The table below lists the minimum direct gaps of 14 crystals that contain aluminium, calculated with HSE03 in VASP 6.6.1. The structures used here come from an earlier relaxation with r2SCAN, not with the method used for these values. Unlike the other columns, the mean atomic mass was not calculated but taken from the formula.

```
crystal               minimum direct gap (eV)  mean atomic mass (u)
HfAlIrRu (F-43m)                          0.5                   125
AlGa2InAs4 (Cm)                           0.9                    73
Al2InSb3 (Imm2)                           1.4                    89
Al2Ru (Fddd)                              1.6                    52
Al2Ga3As5 (I-4m2)                         1.7                    64
Al2AsP (P-4m2)                            2.0                    40
Zn4AlGaO7 (P6_3/mmc)                      2.7                    36
Al4Ga3InN8 (Cm)                           3.1                    34
BaZrAl2O6 (P4/mmm)                        3.3                    38
ScZn4AlO7 (P6_3/mmc)                      3.4                    34
GaAlN2 (P3m1)                             4.0                    31
LaLuAl2O6 (P2_1/c)                        4.6                    46
AlGa2B3N6 (Cm)                            4.8                    24
AlH2F (P4/mmm)                            5.0                    12
```

Of all the crystals here, AlH2F has the largest minimum direct gap (5.0 eV), while HfAlIrRu has the smallest (0.5 eV). Crystals with a larger minimum direct gap mostly have a lower mean atomic mass. This does not hold for LaLuAl2O6 and Al4Ga3InN8. Although LaLuAl2O6 has a larger minimum direct gap, 4.6 eV against 3.1 eV, its mean atomic mass of 46 u is higher than the 34 u of Al4Ga3InN8. Some of these crystals exist only on paper, and calculations like these don't show which of them can actually be made.